Crystals that contain oxygen compared by band gaps

We calculate the band gaps of 11 crystals that contain oxygen with PBEsol in VASP and collect the values in the table below. A relaxation with LDA provides the crystal structures used here. The mean atomic mass does not come from the calculations. It follows from the formula.

```
crystal	structure	mean atomic mass (u)	band gap (eV)
Zr3TiO8	Pmm2	37.46	2.70
Rb3TaO8	I-42m	47.11	3.41
WMoO6	P42_12	46.97	0.56
Ba3HfO5	I4/mcm	74.50	2.63
Sr2HfSnO6	I4/m	56.84	4.45
ReMoO6	P4/mmm	47.27	0.00
NbAlO4	Cmmm	30.65	1.43
TiSnSO2	Pmm2	46.13	0.00
La2ScGaO6	R-3	48.85	4.44
TiSnTeO2	Pmm2	65.23	0.00
GeO2	rutile	34.88	2.01
```

Knowing the band gap tells us little about the mean atomic mass here.